Computed density, maximum zone-centre phonon frequency without LO shift and mean nearest-neighbour distance of crystals of two elements

The table holds calculated density, maximum zone-centre phonon frequency without LO shift and mean nearest-neighbour distance. It covers 8 crystals of two elements. The method is PBE+SOC, and the program is SIESTA.

```
crystal,density (g/cm³),"max. phonon at Γ, no LO shift (cm⁻¹)",mean nearest-neighbour distance (Å)
AgCl,5.30,98.69,2.8205
CsF,4.54,118.74,3.0293
RbF,3.71,142.40,2.8606
CsCl,3.18,91.62,3.5306
NaBr,3.11,138.51,3.0159
NaF,2.66,235.91,2.3576
KF,2.44,180.02,2.7051
NaCl,2.09,174.84,2.8546
```

The density ranges from 2.09 g/cm³ for NaCl to 5.30 g/cm³ for AgCl. Crystals with a higher maximum zone-centre phonon frequency without LO shift mostly have a lower density. Compare CsF with CsCl. The maximum zone-centre phonon frequency without LO shift of CsF, 118.74 cm⁻¹, is higher than the 91.62 cm⁻¹ of CsCl. The density of CsF, 4.54 g/cm³, is higher than the 3.18 g/cm³ of CsCl. This goes against the tendency. For the 3 crystals that contain sodium, the density averages 2.62 g/cm³. For all others it averages 3.83 g/cm³. The series NaF 2.66 g/cm³, NaCl 2.09 g/cm³, NaBr 3.11 g/cm³ replaces one element by the next one down its group. The density does not follow a single direction.